### Computed values of volume per atom and density: crystals of space group Cm that contain oxygen

Calculations with PET-MAD-S 1.6 in UPET 0.3.1 gave the volume per atom and density shown here for 6 crystals of space group Cm that contain oxygen. Mean atomic masses are taken from the formulas, not from the calculations.

| crystal | mean atomic mass (u) | volume per atom (Å³) | density (g/cm³) |
|---|---|---|---|
| ScAlGaInO6 | 35.25 | 11.79 | 5.0 |
| Sc2AlGaSiO8 | 26.36 | 10.39 | 4.2 |
| La4SeS3O4 | 66.23 | 19.76 | 5.6 |
| Ga3InO6 | 42.00 | 11.38 | 6.1 |
| KPTeH2O3 | 30.96 | 16.69 | 3.1 |
| Zr3Hf3N4O6 | 60.07 | 14.14 | 7.1 |

Of all entries, Zr3Hf3N4O6 has the highest density, 7.1 g/cm³, and KPTeH2O3 the lowest density, 3.1 g/cm³. Crystals with a higher density tend to have a higher mean atomic mass.

The tendency does not hold in every case. Compare Sc2AlGaSiO8 and KPTeH2O3: the former has the higher density (4.2 g/cm³ against 3.1 g/cm³), but its mean atomic mass is lower (26.36 u against 30.96 u). That KPTeH2O3 is less dense than Sc2AlGaSiO8 despite heavier atoms is due to the volume per atom, which is 16.69 Å³ in KPTeH2O3 and 10.39 Å³ in Sc2AlGaSiO8.